Crystals of space group P-62m: formation energy, volume per atom and density

For this exercise, 19 crystals of space group P-62m were calculated with PET-OMat-S in UPET 0.3.1, and the table gives their formation energy, volume per atom and density. Keep in mind that the mean atomic mass needs no calculation of this kind, since the formula alone fixes it.

```
crystal	formation energy (eV/atom)	volume per atom (Å³)	density (g/cm³)	mean atomic mass (u)
CoSiGe	0.2454	13.86	6.37	53.22
PdWGe	0.1374	15.46	12.99	120.96
CoRu2	0.1041	12.71	11.37	87.02
Co2NiPdAs2	-0.1007	13.15	9.11	72.14
TiCrSb	-0.1026	17.61	6.96	73.87
LiLaNi	-0.1644	20.42	5.54	68.18
PdPtP	-0.3906	14.97	12.30	110.82
Ga2Ni6P	-0.4066	11.74	8.21	58.06
YAlCu	-0.4633	19.14	5.19	59.81
CrFeNi2P2	-0.4897	11.24	7.07	47.86
CoNiP	-0.4980	10.79	7.62	49.53
LaCdIr	-0.5359	23.42	10.48	147.85
NbMnB	-0.5705	11.25	7.81	52.88
LiYSi	-0.6173	20.11	3.41	41.31
MnCoP	-0.6353	11.31	7.09	48.28
TiNbSi	-0.6924	16.00	5.84	56.29
Ti3Pd3Si2Ge	-0.7535	15.36	7.11	65.74
VN	-1.0081	9.37	5.75	32.47
CaMgCdS3	-1.2257	23.12	3.27	45.50
```

Crystals with a higher mean atomic mass mostly have a higher density as well. Check LiLaNi and CoNiP for yourself. LiLaNi has the higher mean atomic mass (68.18 u, against 49.53 u for CoNiP), yet its density (5.54 g/cm³) is lower than that of CoNiP (7.62 g/cm³). For LiLaNi, the heavier atoms would by themselves raise the density. Each atom, however, occupies more room than in CoNiP (20.42 Å³ against 10.79 Å³), and this is why LiLaNi ends up the less dense of the two. If we separate the 4 crystals that contain palladium from the rest, the mean density is 10.38 g/cm³ for the first group and 6.80 g/cm³ for the second.

The calculations say nothing about whether each of these crystals can be made. Some of them exist only on paper so far.